## A data brief on crystals of space group P-6m2 that contain platinum: elastic constant C11 and formation energy

Listed here are 9 crystals of space group P-6m2 that contain platinum together with their elastic constant C11 and formation energy. The values come from PET-MAD-S 1.6 calculations run in UPET.

```json
[
  {"crystal": "Pt4GeSn", "C11 (GPa)": 213.38, "formation energy (eV/atom)": -0.29},
  {"crystal": "Ba2AuPtAs2", "C11 (GPa)": 114.86, "formation energy (eV/atom)": -1.10},
  {"crystal": "Pt4Si3Ge3", "C11 (GPa)": 173.08, "formation energy (eV/atom)": -0.43},
  {"crystal": "Pt4GePb", "C11 (GPa)": 164.87, "formation energy (eV/atom)": -0.08},
  {"crystal": "BaInPt", "C11 (GPa)": 88.40, "formation energy (eV/atom)": -0.79},
  {"crystal": "LaPtSb", "C11 (GPa)": 149.64, "formation energy (eV/atom)": -1.30},
  {"crystal": "HfPt4Ge", "C11 (GPa)": 247.43, "formation energy (eV/atom)": -0.64},
  {"crystal": "BaPtPb", "C11 (GPa)": 84.46, "formation energy (eV/atom)": -0.73},
  {"crystal": "PtRu9", "C11 (GPa)": 466.39, "formation energy (eV/atom)": 0.01}
]
```

On the whole, the formation energy and the elastic constant C11 rise together: a higher formation energy mostly goes with a higher elastic constant C11. For Pt4GePb and HfPt4Ge, the relation is reversed. The formation energy of Pt4GePb is higher (-0.08 eV/atom against -0.64 eV/atom), but its elastic constant C11 is lower (164.87 GPa against 247.43 GPa). Among these crystals, PtRu9 has the highest formation energy (0.01 eV/atom) and LaPtSb the lowest (-1.30 eV/atom).